Crystals of space group R-3m: calculated bulk modulus, longitudinal speed of sound and mean nearest-neighbour distance

We report the bulk modulus, longitudinal speed of sound and mean nearest-neighbour distance of 13 crystals of space group R-3m. Each value was calculated with PET-MAD-S 1.6, as implemented in UPET.

| crystal | bulk modulus (GPa) | longitudinal speed of sound (km/s) | mean nearest-neighbour distance (Å) |
|---|---|---|---|
| Ta2Nb3C5 | 236.46 | 6.26 | 2.2355 |
| Hf5SiN8 | 215.92 | 5.86 | 2.0380 |
| YScAl2N4 | 201.72 | 8.92 | 2.1678 |
| Nb2SiC | 196.99 | 6.79 | 2.3215 |
| GaP | 77.39 | 5.93 | 2.2908 |
| ZnPbS2 | 74.77 | 3.96 | 2.6812 |
| Cs2CdPbF6 | 51.05 | 3.70 | 2.4693 |
| HgGeTe2 | 49.14 | 2.96 | 2.9959 |
| Sn2SeS3 | 44.97 | 4.15 | 2.6039 |
| MgSn2Sb2 | 41.82 | 3.52 | 2.9699 |
| K4ZnAs2 | 17.49 | 3.49 | 2.9045 |
| K4CdAs2 | 16.48 | 3.13 | 2.9941 |
| K4HgAs2 | 16.04 | 2.81 | 2.9915 |

Where the bulk modulus is higher, the mean nearest-neighbour distance is usually smaller. Compared with K4ZnAs2, HgGeTe2 has a higher bulk modulus (49.14 GPa against 17.49 GPa) but a larger mean nearest-neighbour distance (2.9959 Å against 2.9045 Å), contrary to the trend.